We calculate the density of states near the Fermi level and distance to the site's neighbours of 10 fluorine-doped crystals with r2SCAN, using the unnamed plane-wave code, and collect the results below.

```
crystal     crystal structure                     defect  DOS within 0.4 eV of the Fermi level (states/eV per atom)  mean distance to neighbours (Å)
La5Sn3O                I4/mcm  F-doped, cell of 36 atoms                                                        0.8                            2.502
BaRuO3               P6_3/mmc  F-doped, cell of 30 atoms                                                        0.6                            2.174
Zr6CN3                     R3  F-doped, cell of 30 atoms                                                        0.5                            2.402
Ti2AlN               P6_3/mmc  F-doped, cell of 32 atoms                                                        0.4                            2.222
Hf3O                     R-3c  F-doped, cell of 32 atoms                                                        0.4                            2.326
Ti6CN5                   C2/m  F-doped, cell of 24 atoms                                                        0.4                            2.293
HfWO4                      Pc  F-doped, cell of 24 atoms                                                        0.3                            2.235
Nb4O5                P4_2/nmc  F-doped, cell of 36 atoms                                                        0.3                            2.302
SrCa2Cu3O6               Cmmm  F-doped, cell of 24 atoms                                                        0.2                            2.081
La3Ni2O6               I4/mmm  F-doped, cell of 33 atoms                                                        0.2                            2.477
```

Across the table, the density of states near the Fermi level and the distance to the site's neighbours vary without a clear connection. The distance to the site's neighbours ranges from 2.081 Å for F-doped SrCa2Cu3O6 up to 2.502 Å for F-doped La5Sn3O.